Calculated with LDA in the unnamed plane-wave code: effective hole mass and volume per atom of 8 crystals that contain oxygen.

<table>
<tr><th>crystal</th><th>structure</th><th>hole mass (mₑ)</th><th>volume per atom (Å³)</th></tr>
<tr><td>LaYNb2O8</td><td>C2</td><td>1.8</td><td>12.5</td></tr>
<tr><td>ScInO3</td><td>P6_3/mmc</td><td>1.4</td><td>12.4</td></tr>
<tr><td>LaScAl2O6</td><td>P4/mmm</td><td>0.8</td><td>9.8</td></tr>
<tr><td>TaNbO5</td><td>Pmc2_1</td><td>4.6</td><td>16.7</td></tr>
<tr><td>SrHfAl2O6</td><td>I-42m</td><td>1.0</td><td>9.8</td></tr>
<tr><td>BaCaHf2O6</td><td>P4mm</td><td>1.7</td><td>13.7</td></tr>
<tr><td>TiZnO3</td><td>R-3</td><td>1.4</td><td>9.9</td></tr>
<tr><td>LuTaO4</td><td>Pc</td><td>2.4</td><td>11.6</td></tr>
</table>

- 4.6 mₑ for TaNbO5 is the largest effective hole mass listed. The smallest is 0.8 mₑ, for LaScAl2O6.
- Volume per atom and effective hole mass tend to rise together. A larger volume per atom usually comes with a larger effective hole mass.
- The tendency does not always hold. For BaCaHf2O6, the volume per atom is larger than for LuTaO4 (13.7 Å³ against 11.6 Å³), and still its effective hole mass is smaller (1.7 mₑ against 2.4 mₑ).

Compared with measurement, LDA mostly gives slightly smaller volumes and thus slightly higher densities.